For 11 crystals that contain sulfur, we calculated the elastic constant C13 and bulk modulus with PET-MAD-S 1.6+D3(BJ), using UPET. The results are given below.

| crystal | C13 (GPa) | bulk modulus (GPa) |
|---|---|---|
| Al2CS (R3m) | 33.7 | 101.3 |
| CaZrS3 (R32) | 55.1 | 72.4 |
| Zn3HgS4 (P3m1) | 47.8 | 71.6 |
| Zn2CdHgS4 (P3m1) | 48.5 | 66.2 |
| WMoSe2S2 (P-6m2) | 12.1 | 60.0 |
| Mg3Se2S (P3m1) | 33.4 | 51.5 |
| Zn2Cd3Te3S2 (R3m) | 34.0 | 49.2 |
| GaInS2 (R3m) | 13.1 | 35.4 |
| Al8Te2Se3S3 (P3m1) | 11.2 | 33.5 |
| Hf3Se2S4 (P-3m1) | 8.6 | 33.0 |
| Al4Te2SeS (P3m1) | 9.8 | 28.2 |

Values of the elastic constant C13 lie between 8.6 GPa, for Hf3Se2S4, and 55.1 GPa, for CaZrS3. A higher bulk modulus is, in most cases, accompanied by a higher elastic constant C13. Compared with Zn2CdHgS4, Al2CS has a higher bulk modulus (101.3 GPa against 66.2 GPa) but a lower elastic constant C13 (33.7 GPa against 48.5 GPa), contrary to the trend. For the 5 crystals that contain selenium, the mean elastic constant C13 is 15.0 GPa. The remaining crystals average 38.7 GPa.